Listed: 10 crystals that contain scandium, with their band gaps from SCAN calculations in VASP. Structural relaxation was done separately, with PBEsol. Mean atomic mass: taken from the formula, not from the calculations.

```
crystal	structure	mean atomic mass (u)	band gap (eV)
ScHg2Se3F	P-6m2	100.3	0.00
La2ScS3	Immm	69.8	0.00
YSc2N3	I4/mmm	36.8	0.35
YScGaN3	Imm2	40.9	1.38
ScInN2	R-3m	46.9	1.44
ScCd2CuS4	I-42m	57.7	1.74
ScAlInN3	P3m1	38.1	2.12
LaScAlBiO6	I-4	51.6	2.61
ScGa3O6	Cm	35.0	3.41
ScAlN2	P3m1	25.0	3.71
```

In most cases, the crystal with the higher mean atomic mass has the smaller band gap. An exception: the mean atomic mass of LaScAlBiO6 is higher than that of YSc2N3 (51.6 u against 36.8 u), but its band gap is larger (2.61 eV against 0.35 eV).

ScCd2CuS4 and YScGaN3 also depart from the tendency: the mean atomic mass of ScCd2CuS4, 57.7 u, is higher than that of YScGaN3, 40.9 u, but the band gap of ScCd2CuS4, 1.74 eV, is larger than that of YScGaN3, 1.38 eV. The 3 crystals that contain aluminium have a mean band gap of 2.81 eV, the others one of 1.19 eV.

Some of these crystals exist only on paper, and calculations of this kind do not show which of them can be made.